Computed band gaps for a set of crystals that contain oxygen

The following table holds results for 13 crystals that contain oxygen, namely their band gaps. These were computed with r2SCAN+rVV10 in VASP. Before these calculations, the structures had been relaxed with a different method, LDA. The mean atomic mass in the table is not a result of the calculations. It follows directly from the chemical formula.

<table>
<tr><th>crystal</th><th>band gap (eV)</th><th>mean atomic mass (u)</th></tr>
<tr><td>MgO (zinc blende)</td><td>4.418</td><td>20.15</td></tr>
<tr><td>LuYAl2O6 (I-42m)</td><td>4.357</td><td>41.38</td></tr>
<tr><td>MgO (P4_2/mnm)</td><td>4.205</td><td>20.15</td></tr>
<tr><td>KNO3 (Pnma)</td><td>3.353</td><td>20.22</td></tr>
<tr><td>Ba4Zr3PbO12 (Im-3m)</td><td>2.969</td><td>61.11</td></tr>
<tr><td>TiGe3O8 (Imm2)</td><td>2.425</td><td>32.81</td></tr>
<tr><td>HfTi3O8 (P2/m)</td><td>2.418</td><td>37.51</td></tr>
<tr><td>Zn4TeO7 (F-43m)</td><td>0.341</td><td>41.76</td></tr>
<tr><td>Ba4Zr3TaO12 (Im-3m)</td><td>0.000</td><td>59.80</td></tr>
<tr><td>LuNbSe2O2 (P-4m2)</td><td>0.000</td><td>76.30</td></tr>
<tr><td>Zn4SeO7 (F-43m)</td><td>0.000</td><td>37.71</td></tr>
<tr><td>Hf2TiTaO8 (Pmm2)</td><td>0.000</td><td>59.48</td></tr>
<tr><td>WTeSe3O3 (Cmm2)</td><td>0.000</td><td>74.54</td></tr>
</table>

Although HfTi3O8 and Zn4SeO7 are close in mean atomic mass (37.51 u and 37.71 u), their band gap is clearly not the same, at 2.418 eV for HfTi3O8 and 0.000 eV for Zn4SeO7. The band gap mostly runs against the mean atomic mass, so that a higher mean atomic mass tends to come with a smaller band gap. This does not hold for Ba4Zr3PbO12 and Zn4SeO7. Although Ba4Zr3PbO12 has the higher mean atomic mass of the two (61.11 u against 37.71 u), its band gap is larger, at 2.969 eV against 0.000 eV.